Using GPAW with r2SCAN, we computed the band gap, lattice parameter c and longitudinal speed of sound for a set of 7 crystals of space group I-42d that contain selenium, listed in the table that follows.

| crystal | band gap (eV) | c (Å) | longitudinal speed of sound (km/s) |
|---|---|---|---|
| GeSe2 | 1.976 | 9.5263 | 2.9 |
| NaGaSe2 | 2.393 | 9.5737 | 3.3 |
| NaAlSe2 | 3.340 | 9.5824 | 3.8 |
| GaAgSe2 | 0.811 | 11.0066 | 3.8 |
| Ga2SiSe | 1.397 | 11.5125 | 5.1 |
| Ga2GeSe | 0.846 | 11.5911 | 4.6 |
| ZnCdSe2 | 1.362 | 11.6479 | 4.0 |

- The lattice parameter c and the longitudinal speed of sound follow each other fairly well. A larger lattice parameter c usually means a higher longitudinal speed of sound.
- An exception to this trend shows up with ZnCdSe2 and Ga2SiSe. Although ZnCdSe2 has the larger lattice parameter c of the two (11.6479 Å against 11.5125 Å), its longitudinal speed of sound is lower, at 4.0 km/s against 5.1 km/s.
- The 4 crystals that contain gallium have a mean longitudinal speed of sound of 4.2 km/s, compared with 3.6 km/s for the rest.